The table lists 10 point defects in crystals that contain germanium with their maximum gap near the Fermi level and maximum atomic spin moment, all calculated with PBE in VASP. All structures used here come from an earlier relaxation with PBEsol.

| crystal | crystal structure | defect | max. gap near the Fermi level (eV) | max. spin moment of an atom (μB) |
|---|---|---|---|---|
| Mg2SiGeN4 | Pc | Ga-doped, cell of 32 atoms | 3.225 | 0.125 |
| Hf2GeO6 | C222 | Al-doped, cell of 36 atoms | 4.248 | 0.159 |
| Li4Cd2SiGeO8 | Pm | Cd vacancy (site 1 of 2), cell of 31 atoms | 2.718 | 0.327 |
| SiGeO4 | P2_1 | F-doped, cell of 24 atoms | 1.780 | 0.333 |
| Ge3N4 | I-43d | C-doped, cell of 28 atoms | 0.842 | 0.365 |
| Ge3SnO8 | Immm | Ge vacancy (site 2 of 2), cell of 35 atoms | 1.395 | 0.475 |
| ZrHfGe2O8 | I-4 | N-doped, cell of 24 atoms | 2.612 | 0.517 |
| Zr3GeO8 | Cmmm | N-doped, cell of 24 atoms | 1.153 | 0.538 |
| Si2GeN4 | P2_1/m | N interstitial, cell of 29 atoms | 1.593 | 0.544 |
| GeO2 | P4_2/mnm | N-doped, −2% biaxial strain in the (001) plane, cell of 24 atoms | 0.895 | 0.560 |

The maximum gap near the Fermi level and the maximum atomic spin moment tend to run against each other. A larger maximum gap near the Fermi level usually comes with a smaller maximum atomic spin moment. This does not hold for the N interstitial in Si2GeN4 against C-doped Ge3N4. With 1.593 eV its maximum gap near the Fermi level is larger than the 0.842 eV of C-doped Ge3N4, but its maximum atomic spin moment is larger: 0.544 μB compared with 0.365 μB. Of the crystals in the table, Al-doped Hf2GeO6 has the largest maximum gap near the Fermi level, 4.248 eV, and C-doped Ge3N4 the smallest, 0.842 eV.